Listed below are 10 crystals that contain nitrogen together with their minimum direct gap, effective hole mass and effective electron mass. These values were obtained from calculations with LDA performed in SIESTA. Unlike the other columns, the mean atomic mass was derived from the formula of each crystal rather than calculated.

```
crystal,structure,minimum direct gap (eV),hole mass (mₑ),mean atomic mass (u),electron mass (mₑ)
AlGaIn2N4,Pm,0.854,0.353,47.8,0.127
Zr2SN2,P6_3/mmc,1.545,0.444,48.5,0.421
AlGaIn2N4,R3m,0.539,0.280,47.8,0.095
YSc2InN4,P1,0.628,0.370,43.7,0.267
Ga5InN6,Cm,1.448,0.458,45.6,0.158
Sc4InN5,C2/m,1.300,0.515,36.5,0.412
YScIn2N4,R3m,1.319,0.413,52.4,0.354
Y2AlGa2InN6,P1,2.545,1.504,45.3,0.430
Sc2AlInN4,P-4m2,1.988,5.334,36.0,0.343
ScAlN2,C2/m,1.606,0.415,25.0,0.327
```

On the whole, the effective hole mass increased with the minimum direct gap, so that crystals with a larger minimum direct gap mostly had a larger effective hole mass. This did not hold for ScAlN2 and Sc4InN5. The minimum direct gap of ScAlN2, 1.606 eV, exceeded that of Sc4InN5, 1.300 eV, but the effective hole mass of ScAlN2 was smaller, at 0.415 mₑ against 0.515 mₑ. The minimum direct gap was largest for Y2AlGa2InN6, at 2.545 eV, and smallest for AlGaIn2N4 (R3m), at 0.539 eV.

The calculations themselves did not show that all the crystals were attainable, and some were known only as theoretical structures.